For 12 crystals that contain copper, the elastic constant C12, linear thermal expansion coefficient at 300 K, Grüneisen parameter and elastic constant C11 were calculated in VASP 6.6.1 with PBEsol. The results are tabulated here.

```
crystal                C12 (GPa)  linear thermal expansion at 300 K (×10⁻⁶/K)  Grüneisen parameter at 300 K  C11 (GPa)
KCu4S3 (P4/mmm)            25.14                                           30                         2.040       98.9
LiZnCu2 (Heusler)          93.94                                           21                         1.928      102.0
CuGeP2 (I-42d)             96.18                                            5                         0.634      103.1
AlCuAg (half-Heusler)      92.58                                           14                         1.819      115.4
ScGaCu2 (Heusler)         103.89                                           16                         2.070      151.2
MgCu2 (cubic Laves)        80.64                                           15                         1.712      153.4
ScCuS2 (P3m1)              65.26                                           11                         1.552      163.0
AlNiCu2 (F-43m)           164.74                                           14                         2.054      171.1
TiCu (P4/nmm)             118.33                                           10                         1.562      197.2
AlCu2Ru (F-43m)           173.92                                           11                         1.941      214.8
AlCuPt2 (P4/mmm)          159.52                                           10                         2.267      331.6
CuPt (WC type)            174.22                                           10                         2.359      396.1
```

A higher elastic constant C12 mostly goes with a higher elastic constant C11 in this table. One case against the trend: for CuGeP2 the elastic constant C12 is 96.18 GPa and the elastic constant C11 is 103.1 GPa, for ScCuS2 the elastic constant C12 is 65.26 GPa and the elastic constant C11 is 163.0 GPa. The higher elastic constant C12 here comes with the lower elastic constant C11.

LiZnCu2 and MgCu2 also go against the tendency. The elastic constant C12 of LiZnCu2 is higher (93.94 GPa vs. 80.64 GPa), but its elastic constant C11 (102.0 GPa) is lower than that of MgCu2 (153.4 GPa). Although AlCu2Ru and CuPt are close in elastic constant C12 (173.92 GPa and 174.22 GPa), the elastic constant C11 of AlCu2Ru is 214.8 GPa and that of CuPt is 396.1 GPa.